## Computed density, formation energy and mean nearest-neighbour distance for a set of crystals that contain boron

For 11 crystals that contain boron I computed the density, formation energy and mean nearest-neighbour distance with LDA in SIESTA. The table gives the results.

\begin{tabular}{lrrrr}
\hline
crystal & structure & density (g/cm³) & formation energy (eV/atom) & mean nearest-neighbour distance (Å) \\
\hline
NbB2 & P6/mmm & 7.07 & -0.843 & 1.9926 \\
AlBAsN & Pmm2 & 4.40 & -0.510 & 1.8097 \\
AlBP2 & P-4m2 & 2.65 & -0.290 & 2.1075 \\
GaIn4B3Sb8 & P3m1 & 6.00 & 0.308 & 2.4613 \\
AgGeB & P6\_3/mmc & 7.33 & 0.579 & 2.3063 \\
InB3N4 & C2/m & 4.09 & -1.015 & 1.5255 \\
ScBN2 & R3m & 3.63 & -1.259 & 1.6915 \\
SrSc2B2O7 & R32 & 2.72 & -3.378 & 1.5907 \\
Al4B4Sb5As3 & P3m1 & 4.87 & 0.155 & 2.3200 \\
B4PN3 & Cm & 3.37 & -1.019 & 1.6185 \\
FeNiB2 & Pmc2\_1 & 7.51 & -0.468 & 1.9431 \\
\hline
\end{tabular}

The mean nearest-neighbour distance ranges from 1.5255 Å for InB3N4 to 2.4613 Å for GaIn4B3Sb8. As a tendency, I see a higher formation energy in the crystals whose mean nearest-neighbour distance is larger. ScBN2 and InB3N4 go against this. ScBN2 has the larger mean nearest-neighbour distance of the two (1.6915 Å against 1.5255 Å), but its formation energy of -1.259 eV/atom is lower than the -1.015 eV/atom of InB3N4. With a mean nearest-neighbour distance of 1.5907 Å for SrSc2B2O7 and 1.6185 Å for B4PN3, the two are close, yet the formation energy differs clearly: -3.378 eV/atom against -1.019 eV/atom. LDA usually gives volumes slightly smaller than measured ones, and so densities that are slightly too high. Some of these crystals exist only on paper, and calculations like these do not tell whether all of them can be made.